For 14 films that contain tungsten, mean nearest-neighbour distance and work function were computed with PBEsol, using VASP, and are collected below.

| crystal | crystal structure | film | mean nearest-neighbour distance (Å) | work function (eV) |
|---|---|---|---|---|
| TaWO4(100) | Cmmm | 10.5 Å | 1.97 | 4.32 |
| TaWN2(100) | Imm2 | 7.2 Å | 2.12 | 4.58 |
| CoWMo(001) | – | 13 Å, Co at the surface | 2.51 | 4.35 |
| WMo2Si6(001) | C222 | 19.8 Å | 2.52 | 4.27 |
| WSiGe(110) | P4/mmm | 6.9 Å | 2.54 | 4.42 |
| Ru3W(0001) | P6_3/mmc | 8.6 Å | 2.55 | 4.84 |
| NbWSi4(001) | I4_1/amd | 12.0 Å | 2.56 | 4.32 |
| WMoSi4(100) | C2/m | 15.7 Å | 2.56 | 4.52 |
| TiWMoSi6(001) | – | 10 Å, Ti at the surface | 2.57 | 4.44 |
| Ir3W(0001) | P6_3/mmc | 6.6 Å | 2.64 | 5.50 |
| WMo4(010) | Fmmm | 6.7 Å | 2.65 | 4.85 |
| TaWMo(010) | – | 9 Å, Ta at the surface | 2.69 | 4.85 |
| Ag2W3(010) | Fmmm | 6.7 Å | 2.69 | 4.79 |
| ZrWTe8(100) | P422 | 6.5 Å | 2.82 | 4.69 |

As a rule, though with exceptions, the mean nearest-neighbour distance is larger in crystals whose work function is larger. Not every pair follows the tendency. The work function of TaWN2(100) is larger than that of NbWSi4(001) (4.58 eV versus 4.32 eV), while its mean nearest-neighbour distance of 2.12 Å is smaller than the 2.56 Å of NbWSi4(001). The largest work function in the table belongs to Ir3W(0001) (5.50 eV), the smallest work function to WMo2Si6(001) (4.27 eV). Averaged over the 5 crystals that contain silicon, the work function is 4.39 eV. The remaining crystals average 4.75 eV. TaWO4(100) and CoWMo(001) have nearly the same work function (4.32 eV and 4.35 eV), but their mean nearest-neighbour distance differs clearly: 1.97 Å against 2.51 Å.